Crystals that contain silicon: computed effective hole mass and band gap

We calculated effective hole mass and band gap for 14 crystals that contain silicon with r2SCAN+D3(BJ) in VASP 6.6.1, and the results are collected in the table below. Mean atomic mass is listed for reference only. It comes from the formula, not from the calculations.

| crystal | structure | hole mass (mₑ) | band gap (eV) | mean atomic mass (u) |
|---|---|---|---|---|
| SiGe11 | P3m1 | 0.1 | 0.55 | 68.9 |
| Mg2SiPbP4 | I-4 | 0.4 | 1.12 | 51.0 |
| SiPCl | Cc | 0.4 | 0.92 | 31.5 |
| SiSn3Se4S4 | P-3m1 | 0.5 | 0.68 | 69.0 |
| SiGeBi2Te6 | P31m | 0.6 | 0.79 | 128.4 |
| Si3PbC4 | Pmm2 | 0.7 | 1.13 | 42.4 |
| ZnSiN2 | P3m1 | 0.7 | 1.23 | 30.4 |
| SiP | Cmc2_1 | 0.8 | 1.40 | 29.5 |
| Si2Sb2Te3S3 | P1 | 0.8 | 0.93 | 77.9 |
| ZnSi2H6 | P2_1/c | 1.4 | 2.79 | 14.2 |
| SiGeS4 | Pbcm | 1.7 | 2.46 | 38.2 |
| SiGeS4 | Pccm | 1.8 | 2.50 | 38.2 |
| CuSiH12N2O6 | P-1 | 1.9 | 1.50 | 10.4 |
| ScSiSe3 | R-3 | 2.2 | 1.48 | 62.0 |

Of all the crystals listed, ScSiSe3 has the largest effective hole mass (2.2 mₑ) and SiGe11 the smallest (0.1 mₑ). In most cases a larger effective hole mass goes along with a larger band gap. ScSiSe3 goes against this: its effective hole mass is larger than that of ZnSi2H6 (2.2 mₑ against 1.4 mₑ), yet its band gap is smaller (1.48 eV against 2.79 eV). SiGeBi2Te6 and Mg2SiPbP4 do not follow the trend either. The effective hole mass of SiGeBi2Te6 is larger (0.6 mₑ versus 0.4 mₑ), while its band gap is smaller (0.79 eV versus 1.12 eV for Mg2SiPbP4). The 3 crystals that contain phosphorus have a mean effective hole mass of 0.5 mₑ, against 1.1 mₑ for the rest.

Keep in mind that these calculations cannot show whether all of these crystals can be made. Some of them exist only on paper.